### Results for films that contain platinum: surface energy and density of states near the Fermi level

This table holds calculated surface energy and density of states near the Fermi level for 10 films that contain platinum. The method was PBE, run in FLEUR.

| crystal | crystal structure | film | surface energy (J/m²) | DOS within 0.2 eV of the Fermi level (states/eV per atom) |
|---|---|---|---|---|
| PtTe2(10-10) | CdI2 type | 14.0 Å | 0.51 | 0.385 |
| PtSn4(110) | Ccce | 8.5 Å | 0.53 | 0.483 |
| PtSi4(101) | P4/nbm | 7.3 Å | 0.75 | 0.313 |
| Cu2Pt(110) | Immm | 10.9 Å | 1.34 | 0.426 |
| PdPtSi2(100) | Pmn2_1 | 7.1 Å | 1.37 | 0.384 |
| Cu3Pt(111) | Cu3Au type | 8.6 Å | 1.40 | 0.373 |
| AgPt(11-20) | WC type | 4.2 Å | 1.46 | 1.062 |
| Al2PtIr(110) | P4/mmm | 6.1 Å | 1.88 | 0.602 |
| PtMo(100) | Pmma | 11.3 Å | 2.29 | 0.970 |
| NiPtRu2(110) | P4mm | 7.6 Å | 2.47 | 1.361 |

The surface energy tends to follow the density of states near the Fermi level. It is mostly higher where the density of states near the Fermi level is higher. PtSn4(110) and Cu3Pt(111) break the tendency. With 0.483 states/eV per atom, the density of states near the Fermi level of PtSn4(110) is higher than the 0.373 states/eV per atom of Cu3Pt(111). Its surface energy, 0.53 J/m², is lower than the 1.40 J/m² of Cu3Pt(111).